Listed below are the elastic constant C11, elastic constant C44, elastic constant C33 and formation energy of 8 crystals that contain lanthanum, as calculated with r2SCAN+D3(BJ)-ATM using the unnamed code.

```
crystal	structure	C11 (GPa)	C44 (GPa)	C33 (GPa)	formation energy (eV/atom)
La3Te2S	I4/mmm	101.7	17.5	122.17	-2.02
LaTaGe2O8	I-4m2	336.5	57.1	431.07	-2.51
LaTaSi2O8	I-4m2	371.8	62.8	473.16	-3.11
LaSc2BiO6	R3	266.9	68.2	160.24	-3.22
LaTaSiGeO8	I-4m2	373.6	69.8	413.51	-2.82
LaLuSc2O6	R3	303.8	75.0	191.30	-3.84
KLaHf2O6	P4/mmm	345.6	80.0	376.92	-3.58
La2YAl3O9	P-3m1	430.4	130.1	443.46	-3.63
```

In general, a higher elastic constant C11 is accompanied by a higher elastic constant C33. An exception to this trend is LaTaSiGeO8: its elastic constant C11 is higher than that of LaTaGe2O8 (373.6 GPa vs 336.5 GPa), yet its elastic constant C33 is lower (413.51 GPa vs 431.07 GPa). Of the crystals listed, La2YAl3O9 has the highest elastic constant C11 (430.4 GPa) and La3Te2S the lowest elastic constant C11 (101.7 GPa).